Below are ionisation energy, surface energy and minimum direct gap of 12 films with (11-20) faces, all computed with PBE using GPAW 26.7.0.

```
crystal	crystal structure	film	ionisation energy (eV)	surface energy (J/m²)	minimum direct gap (eV)
Cs2O(11-20)	R-3m	4.3 Å	2.1	0.08	0.75
Cd2AsBr(11-20)	P3m1	9.0 Å	5.1	0.12	0.85
NaHClF(11-20)	R3m	6.1 Å	6.8	0.13	4.78
CdSnTeSe(11-20)	R3m	8.7 Å	4.7	0.15	1.21
ScAgS2(11-20)	R3m	3.8 Å	5.9	0.34	2.06
KCaCO3F(11-20)	P-6m2	5.2 Å	5.6	0.41	3.84
GaSb(11-20)	wurtzite	6.6 Å	4.9	0.41	0.99
CaGa2As2(11-20)	R-3m	4.0 Å	4.1	0.55	1.13
GaAlAs2(11-20)	R3m	12.2 Å	5.1	0.65	1.17
PbSb2O6(11-20)	P-31m	10.8 Å	7.2	0.89	2.32
MgO(11-20)	P6_3/mmc	3.5 Å	5.5	1.11	3.06
ScAlN2(11-20)	P3m1	6.7 Å	4.4	1.43	2.19
```

- Broadly, a crystal with a higher ionisation energy also has a larger minimum direct gap.
- This does not hold for Cd2AsBr(11-20) and ScAlN2(11-20). Although Cd2AsBr(11-20) has the higher ionisation energy (5.1 eV against 4.4 eV), its minimum direct gap of 0.85 eV is smaller than the 2.19 eV of ScAlN2(11-20).
- Likewise, ScAgS2(11-20) has a higher ionisation energy than MgO(11-20) (5.9 eV versus 5.5 eV) but a smaller minimum direct gap (2.06 eV versus 3.06 eV).
- Of all entries, NaHClF(11-20) has the largest minimum direct gap, at 4.78 eV, and Cs2O(11-20) the smallest, at 0.75 eV.
- Crystals that contain arsenic (3 in all) average 1.05 eV in minimum direct gap, against 2.36 eV for the remaining ones.